Below are the calculated density of states near the Fermi level and work function of 9 films that contain copper. The calculations used PBE+D3(BJ) as implemented in CP2K. All crystals were first relaxed with PBE, and the calculations were then performed on the relaxed structures.

| crystal | crystal structure | film | DOS within 0.2 eV of the Fermi level (states/eV per atom) | work function (eV) |
|---|---|---|---|---|
| CuO(101) | P4_2/mmc | 10.2 Å | 0.586 | 5.39 |
| CuSe2(001) | Pnnm | 9.5 Å | 0.588 | 5.09 |
| Cu2GeSe3(100) | Imm2 | 6.1 Å | 0.394 | 5.07 |
| Cu3AuSn4(10-10) | P-3m1 | 11.0 Å | 0.471 | 4.34 |
| MgAl2Cu(001) | Cmcm | 7.1 Å | 0.368 | 4.16 |
| CuAuSn4Bi4(100) | C2 | 13.2 Å | 0.450 | 4.10 |
| LaAl3Cu(100) | I4mm | 4.3 Å | 0.618 | 3.95 |
| In4CuAg(100) | I422 | 10.3 Å | 0.493 | 3.84 |
| LuInCu2(110) | Heusler | 9.3 Å | 0.519 | 3.83 |

Among these crystals, CuO(101) has the largest work function, 5.39 eV, and LuInCu2(110) has the smallest, 3.83 eV. In this table, work function and density of states near the Fermi level show no clear relation to each other. CuSe2(001) and Cu2GeSe3(100) have nearly the same work function (5.09 eV and 5.07 eV), yet their densities of states near the Fermi level differ clearly: 0.588 states/eV per atom and 0.394 states/eV per atom.